**Surface energy, band gap, ionisation energy and mean nearest-neighbour distance in a set of films that contain oxygen**

The surface energy, band gap, ionisation energy and mean nearest-neighbour distance shown here for 9 films that contain oxygen were obtained by calculation, with PBE as the method and VASP 6.6.1 as the program.

```json
[
  {"crystal": "Mg2CdO3(010)", "crystal structure": "Immm", "film": "4.5 Å", "surface energy (J/m²)": 0.617, "band gap (eV)": 1.7, "ionisation energy (eV)": 5.07, "mean nearest-neighbour distance (Å)": 2.169},
  {"crystal": "Ag2O(111)", "crystal structure": "Pn-3m", "film": "8.3 Å", "surface energy (J/m²)": 0.485, "band gap (eV)": 0.5, "ionisation energy (eV)": 5.15, "mean nearest-neighbour distance (Å)": 2.084},
  {"crystal": "MgO(001)", "crystal structure": "rock salt", "film": "4.3 Å", "surface energy (J/m²)": 0.892, "band gap (eV)": 3.3, "ionisation energy (eV)": 5.28, "mean nearest-neighbour distance (Å)": 2.124},
  {"crystal": "Mg2SO(110)", "crystal structure": "P4/mmm", "film": "19.4 Å", "surface energy (J/m²)": -0.217, "band gap (eV)": 3.0, "ionisation energy (eV)": 5.54, "mean nearest-neighbour distance (Å)": 2.239},
  {"crystal": "ZrSO(100)", "crystal structure": "P4/nmm", "film": "7.2 Å", "surface energy (J/m²)": 0.756, "band gap (eV)": 1.8, "ionisation energy (eV)": 5.90, "mean nearest-neighbour distance (Å)": 2.295},
  {"crystal": "NaNO2(010)", "crystal structure": "Imm2", "film": "11.0 Å", "surface energy (J/m²)": 0.309, "band gap (eV)": 2.0, "ionisation energy (eV)": 6.30, "mean nearest-neighbour distance (Å)": 1.556},
  {"crystal": "LaBO3(010)", "crystal structure": "P2_1/m", "film": "10.3 Å", "surface energy (J/m²)": 0.958, "band gap (eV)": 3.8, "ionisation energy (eV)": 6.38, "mean nearest-neighbour distance (Å)": 1.576},
  {"crystal": "NaTaO3(100)", "crystal structure": "Cmcm", "film": "10.8 Å", "surface energy (J/m²)": 0.291, "band gap (eV)": 3.5, "ionisation energy (eV)": 7.02, "mean nearest-neighbour distance (Å)": 1.978},
  {"crystal": "YTaO4(010)", "crystal structure": "P2/c", "film": "16.6 Å", "surface energy (J/m²)": 0.580, "band gap (eV)": 4.1, "ionisation energy (eV)": 7.53, "mean nearest-neighbour distance (Å)": 1.978}
]
```

In this set, the surface energy does not follow the band gap in any recognisable way. Of all the crystals listed, LaBO3(010) has the highest surface energy (0.958 J/m²) and Mg2SO(110) the lowest (−0.217 J/m²).